**Calculated ionisation energy, minimum direct gap and electron affinity of films that contain fluorine**

This table gives calculated ionisation energy, minimum direct gap and electron affinity for 13 films that contain fluorine. The calculations used PBE0@PBE and were run in GPAW. The crystal structures were relaxed beforehand with PBEsol.

| crystal | crystal structure | film | ionisation energy (eV) | minimum direct gap (eV) | electron affinity (eV) |
|---|---|---|---|---|---|
| Al4N3F3(100) | C2 | 12.2 Å | 6.1 | 3.7 | 2.5 |
| LiSbBr2F2(100) | Pmn2_1 | 5.9 Å | 7.0 | 4.0 | 3.0 |
| SnF2(001) | P4_12_12 | 6.1 Å | 6.7 | 5.0 | 2.0 |
| ZnCdF4(010) | Cmmm | 14.0 Å | 10.6 | 6.0 | 4.6 |
| CdF2(110) | fluorite | 3.8 Å | 9.9 | 6.3 | 3.7 |
| PbF2(010) | Pnma | 9.6 Å | 7.5 | 6.3 | 1.3 |
| Ca2PbF6(10-10) | P-3m1 | 13.7 Å | 8.0 | 6.9 | 1.2 |
| BaZnF4(110) | Cmc2_1 | 12.1 Å | 8.5 | 7.8 | 0.8 |
| BaCaF4(11-20) | R-3m | 6.2 Å | 8.4 | 7.9 | 0.5 |
| SrF2(001) | Pnma | 14.8 Å | 9.4 | 8.8 | 0.6 |
| K2SiF6(110) | Fm-3m | 5.7 Å | 10.5 | 9.7 | 0.8 |
| YF3(10-10) | P-3m1 | 6.8 Å | 11.1 | 10.3 | 1.0 |
| NaPF6(001) | Fm-3m | 7.8 Å | 11.8 | 10.3 | 1.5 |

- Across the table, the minimum direct gap is usually smaller where the electron affinity is larger.
- The tendency does not hold for NaPF6(001) and BaZnF4(110): NaPF6(001) has the larger electron affinity of the two, 1.5 eV against 0.8 eV, but its minimum direct gap, 10.3 eV, is larger than that of BaZnF4(110), 7.8 eV.
- At 4.6 eV, ZnCdF4(010) has the largest electron affinity in the table, and BaCaF4(11-20), at 0.5 eV, has the smallest.